## Calculated density of states near the Fermi level and net spin moment per atom for films with (110) faces

This table covers 7 films with (110) faces. Their density of states near the Fermi level and net spin moment per atom come from r2SCAN calculations run in VASP 6.6.1. All calculations use structures previously relaxed with PBEsol.

```
crystal        crystal structure                   film  DOS within 0.2 eV of the Fermi level (states/eV per atom)  net moment per atom (μB)
Co5W4Si6(110)                  –  9 Å, W at the surface                                                       0.55                       0.2
Ni2Cu3(110)               I4/mmm                  3.5 Å                                                       0.80                       0.3
AlCoCu(110)         half-Heusler                  9.7 Å                                                       0.83                       0.4
TiCrN2(110)               P4/mmm                  4.2 Å                                                       0.38                       0.7
CrFeCoGe(110)              F-43m                  4.0 Å                                                       1.06                       1.3
MnFeNi(110)                 Pmmm                  6.0 Å                                                       0.90                       2.3
Mn2CoPd(110)              P4/mmm                  6.2 Å                                                       0.55                       2.4
```

At 1.06 states/eV per atom, the density of states near the Fermi level of CrFeCoGe(110) is the highest in the set, and at 0.38 states/eV per atom, that of TiCrN2(110) is the lowest. The density of states near the Fermi level and the net spin moment per atom vary here without an evident connection.